# Calculated surface energy and mean nearest-neighbour distance of films with (010) faces

We report here the surface energy and mean nearest-neighbour distance of 14 films with (010) faces. Each value comes from a PET-MAD-S 1.6 calculation run in UPET.

| crystal | crystal structure | film | surface energy (J/m²) | mean nearest-neighbour distance (Å) |
|---|---|---|---|---|
| SiGeO4(010) | Pc | 7.1 Å | 1.645 | 1.62 |
| ScIn2Cu3O6(010) | C2/m | 4.9 Å | 1.128 | 1.88 |
| TiB(010) | Pnma | 6.1 Å | 3.319 | 2.00 |
| Ca2SnO4(010) | Pbam | 4.8 Å | 1.507 | 2.10 |
| FeAsCl(010) | Pmn2_1 | 5.7 Å | 1.756 | 2.21 |
| Hf5NbC6(010) | C2/m | 14.7 Å | 3.719 | 2.23 |
| TaNbP2(010) | Imm2 | 8.4 Å | 2.813 | 2.47 |
| In4AsP3(010) | Cm | 8.4 Å | 0.594 | 2.53 |
| WMoSi2Ge2(010) | Cmmm | 16.2 Å | 1.576 | 2.58 |
| CdBiS2Br(010) | C2/m | 6.0 Å | 0.580 | 2.61 |
| Cd2TeSe(010) | Pmn2_1 | 8.9 Å | 0.271 | 2.68 |
| Pt2Mo(010) | Immm | 9.8 Å | 2.968 | 2.71 |
| NbW(010) | Cmmm | 13.5 Å | 2.794 | 2.74 |
| CdAg2Sn(010) | P2_1/m | 4.8 Å | 0.638 | 2.92 |

The largest mean nearest-neighbour distance in the table belongs to CdAg2Sn(010), at 2.92 Å, and the smallest to SiGeO4(010), at 1.62 Å. Comparing the mean nearest-neighbour distance with the surface energy across the table reveals no consistent pattern. The mean nearest-neighbour distance is almost equal for Cd2TeSe(010) (2.68 Å) and Pt2Mo(010) (2.71 Å), whereas the surface energy is 0.271 J/m² for the former and 2.968 J/m² for the latter.